Band gap and minimum optical phonon frequency for crystals of space group P-3m1

For a first look at crystals of space group P-3m1, the table shows the band gap and minimum optical phonon frequency of 19 of them, as calculated with PBE in GPAW.

```
crystal	band gap (eV)	min. optical phonon at Γ (cm⁻¹)
K3BrCl2	4.52	79.2
Rb3I2Br	3.73	35.3
Mg2GeO4	3.28	120.1
Mg2ZnO3	2.93	132.8
KInBr2	2.70	28.1
CsLi3S2	2.68	-55.5
KAgBr2	2.22	46.5
Rb2PtC2	1.11	34.3
K2PtC2	0.97	50.9
Si2Ge	0.57	72.8
CaCd2As2	0.21	61.6
MgZn2Se2S	0.00	-106.8
MnCdTe2	0.00	57.8
Hg3SeS2	0.00	-123.6
Mg2PbN2	0.00	57.2
Al6Cu2Ru	0.00	84.7
CaMn2Sb2	0.00	62.1
In2CuAu	0.00	84.5
KIn2AgSe2	0.00	43.7
```

Of all the crystals in the table, Mg2ZnO3 has the highest minimum optical phonon frequency, 132.8 cm⁻¹, and Hg3SeS2 has the lowest, −123.6 cm⁻¹. If you compare the band gap with the minimum optical phonon frequency, no clear pattern shows up in this table. Averaged over the 3 crystals that contain sulfur, the minimum optical phonon frequency is −95.3 cm⁻¹. Over all the others, it is 65.7 cm⁻¹.

Here is how to read a negative phonon frequency in this table: it is an imaginary frequency written with a minus sign. A structure with such a frequency is not stable in this form.